I ran PBE calculations in VASP for 14 crystals of space group P3m1, and the table collects the resulting effective hole mass and volume per atom. No calculation lies behind the mean atomic mass. The formula fixes it.

| crystal | hole mass (mₑ) | mean atomic mass (u) | volume per atom (Å³) |
|---|---|---|---|
| Zn5HgTe6 | 0.17 | 107.76 | 30.7 |
| Zn2Pb2TeS3 | 0.64 | 96.12 | 29.0 |
| MgZn4Cd3Se8 | 0.26 | 78.43 | 26.3 |
| MnCd2SeS2 | 0.23 | 70.47 | 25.9 |
| AlIn2P3 | 0.20 | 58.26 | 24.4 |
| Zn5PbSe3S3 | 0.47 | 72.27 | 24.1 |
| VAl2SbO8 | 1.97 | 29.55 | 22.8 |
| Ga3InP4 | 0.26 | 55.99 | 22.2 |
| Y5GaN6 | 0.29 | 49.86 | 16.5 |
| YAlIn2N4 | 0.34 | 50.19 | 15.3 |
| Sc5AlIn2N8 | 0.97 | 37.09 | 14.4 |
| AlGaIn2N4 | 0.25 | 47.80 | 13.6 |
| ZrSi3C4 | 2.13 | 27.94 | 11.9 |
| AlBPN | 0.40 | 20.69 | 11.6 |

- The mean atomic mass and the volume per atom largely move in step: the higher the one, the larger the other, as a rule.
- The rule does not hold for YAlIn2N4 compared with VAl2SbO8. Its mean atomic mass is higher (50.19 u versus 29.55 u), but its volume per atom is smaller (15.3 Å³ versus 22.8 Å³).
- On average, the volume per atom is 14.3 Å³ for the 5 crystals that contain nitrogen and 24.1 Å³ for the rest.